Table of effective electron mass and band gap for crystals of four elements

SIESTA was used to calculate the effective electron mass and band gap of 6 crystals of four elements with LDA, and the results were entered in the table. Structural relaxation had been carried out earlier with a different method, PBE+D3(BJ). These calculations gave no evidence on whether all the crystals can be made, and some are known only on paper.

| crystal | structure | electron mass (mₑ) | band gap (eV) |
|---|---|---|---|
| WMoTeS3 | P3m1 | 0.6 | 0.44 |
| WMoTe2S2 | P3m1 | 0.5 | 0.35 |
| LiInPCl | R3m | 0.4 | 0.95 |
| LiInPBr | R3m | 0.4 | 0.73 |
| LiInPI | R3m | 0.4 | 0.56 |
| CaMg2HgO4 | R3m | 0.3 | 1.38 |

A larger band gap mostly went together with a smaller effective electron mass. The tendency did not hold for WMoTeS3 and WMoTe2S2. With a larger band gap (0.44 eV against 0.35 eV), WMoTeS3 nevertheless had the larger effective electron mass of the two (0.6 mₑ against 0.5 mₑ). The effective electron mass ranged from 0.3 mₑ for CaMg2HgO4 to 0.6 mₑ for WMoTeS3.